Computed net spin moments per atom, crystals that contain chromium

Calculations with PBE in SIESTA 5.4.2 gave the net spin moments per atom of the 10 crystals that contain chromium in this table. The formula alone fixes the mean atomic mass, so it is not a result of the calculations.

| crystal | structure | mean atomic mass (u) | net moment per atom (μB) |
|---|---|---|---|
| SrCaCr2Bi4 | P4mm | 133.45 | 1.0 |
| Ba2MnCrO6 | P4/mmm | 47.76 | 0.5 |
| CrSb2 | I4/mcm | 98.51 | 0.7 |
| CrNiAs | P-62m | 61.87 | 1.0 |
| VCrO4 | I4_1md | 27.82 | 0.5 |
| Zr3CrN4 | R-3m | 47.71 | 0.3 |
| CrAlFeSb | P2_1 | 64.15 | 1.0 |
| Cr2HgS4 | spinel | 61.83 | 0.9 |
| Rb2KCrF6 | Fm-3m | 37.60 | 0.3 |
| CrGaFeCu | P4mm | 60.28 | 0.0 |

Where the mean atomic mass is higher, the net spin moment per atom tends to be larger as well. CrGaFeCu breaks this tendency: its mean atomic mass is higher than that of VCrO4 (60.28 u against 27.82 u), yet its net spin moment per atom is smaller (0.0 μB against 0.5 μB).